# Table of degrees of spin polarisation near the Fermi level for crystals that contain cobalt

Using WC as implemented in FLEUR, the degrees of spin polarisation near the Fermi level of 13 crystals that contain cobalt were calculated. The results are shown below. The calculations start from structures that had been relaxed beforehand with PBEsol. The mean atomic mass is included for comparison. It follows from the formula and was not calculated.

| crystal | structure | degree of spin polarisation (%) | mean atomic mass (u) |
|---|---|---|---|
| CoPd | R-3m | 74 | 82.7 |
| Co2RhIr | Cm | 4 | 103.2 |
| Co3Ni3PtW | P-4m2 | 41 | 91.5 |
| TaCo2Ru2Mo | Imm2 | 2 | 99.5 |
| Fe2CoNi | I4/mmm | 15 | 57.3 |
| La2CoO4 | I4/mmm | 74 | 57.2 |
| Co2B | I4/mcm | 49 | 42.9 |
| Fe2CoPt | Cmcm | 49 | 91.4 |
| Cd2Fe3Co3C2 | P4mm | 61 | 59.3 |
| CoIr2 | CdI2 type | 15 | 147.8 |
| Co2As | P4/nmm | 57 | 64.3 |
| CdCoO3 | P4/mmm | 71 | 43.9 |
| Co3Ir3W2 | Amm2 | 2 | 140.1 |

Taken as a whole, the table shows a tendency for the degree of spin polarisation near the Fermi level to be lower in crystals whose mean atomic mass is higher. CoPd goes against this trend. Its mean atomic mass is higher than that of Co2B, 82.7 u against 42.9 u. Yet its degree of spin polarisation near the Fermi level is higher, 74 % against 49 %. Fe2CoPt and Fe2CoNi form a further exception. The mean atomic mass of Fe2CoPt is higher (91.4 u versus 57.3 u), while its degree of spin polarisation near the Fermi level (49 %) is higher than that of Fe2CoNi (15 %). Fe2CoNi and La2CoO4 differ little in mean atomic mass (57.3 u and 57.2 u) but clearly in degree of spin polarisation near the Fermi level (15 % and 74 %). Averaged over the 3 crystals that contain iridium, the degree of spin polarisation near the Fermi level is 7 %, compared with 49 % for the rest.